# A table of maximum atomic spin moment and gap between filled and empty levels for scandium vacancies

Each row is one of 6 scandium vacancies, with its maximum atomic spin moment and gap between filled and empty levels as calculated with r2SCAN in VASP. These calculations start from structures relaxed earlier with another method, namely PBE.

```
crystal   crystal structure                                      defect  max. spin moment of an atom (μB)  gap between filled and empty levels (eV)
ScAlN2                P-4m2                Sc vacancy, cell of 31 atoms                             0.467                                      0.67
ScAl3N4                Pmm2                Sc vacancy, cell of 31 atoms                             0.502                                      0.61
ScAlO3                  R3c                Sc vacancy, cell of 39 atoms                             0.508                                      0.00
ScInO3                  R32                Sc vacancy, cell of 39 atoms                             0.512                                      0.17
Sc2SeC                  R3m  Sc vacancy (7-fold site), cell of 27 atoms                             0.829                                      0.09
Sc2MnSe4             spinel                Sc vacancy, cell of 27 atoms                             4.310                                      0.00
```

Most of the time, the crystal with the larger maximum atomic spin moment is the one with the smaller gap between filled and empty levels. Not every pair fits. With 0.829 μB, the Sc vacancy in Sc2SeC has a larger maximum atomic spin moment than the Sc vacancy in ScAlO3 (0.508 μB), and still its gap between filled and empty levels of 0.09 eV is larger than that of the Sc vacancy in ScAlO3, 0.00 eV. A pair worth pointing out is the Sc vacancy in ScAl3N4 and the Sc vacancy in ScAlO3, whose maximum atomic spin moment is nearly equal at 0.502 μB and 0.508 μB while their gap between filled and empty levels clearly isn't, at 0.61 eV and 0.00 eV.